**Crystals of three elements: volumes per atom**

For 10 crystals of three elements, volumes per atom were calculated with PET-OMat-S+D3(BJ) using UPET. The results are listed below. Mean atomic mass is taken from the formula and is not an output of the calculations.

| crystal | mean atomic mass (u) | volume per atom (Å³) |
|---|---|---|
| SbAs3Se6 (Pmc2_1) | 82.0 | 24.5 |
| ZrSnSe4 (P3m1) | 87.6 | 25.3 |
| TiNiGe (Pnma) | 59.7 | 13.5 |
| Cd3HgTe4 (P-43m) | 131.0 | 34.9 |
| LaTaO4 (R-3m) | 64.0 | 12.3 |
| LuPO4 (I4_1/amd) | 45.0 | 11.3 |
| SbSeS (C2/m) | 77.6 | 24.2 |
| Zr3HfSe8 (Pmm2) | 90.3 | 25.7 |
| HfSeS (P3m1) | 96.5 | 23.0 |
| Lu2SeS2 (P-3m1) | 98.6 | 29.9 |

At the top of the volume per atom range is Cd3HgTe4 with 34.9 Å³. At the bottom is LuPO4 with 11.3 Å³. The table shows a tendency for volume per atom to be larger where mean atomic mass is higher. HfSeS and SbAs3Se6 do not fit this pattern. Mean atomic mass is higher for HfSeS (96.5 u against 82.0 u), while its volume per atom is smaller (23.0 Å³ against 24.5 Å³). The 6 entries that contain selenium have an average volume per atom of 25.4 Å³, compared with 18.0 Å³ for all other entries.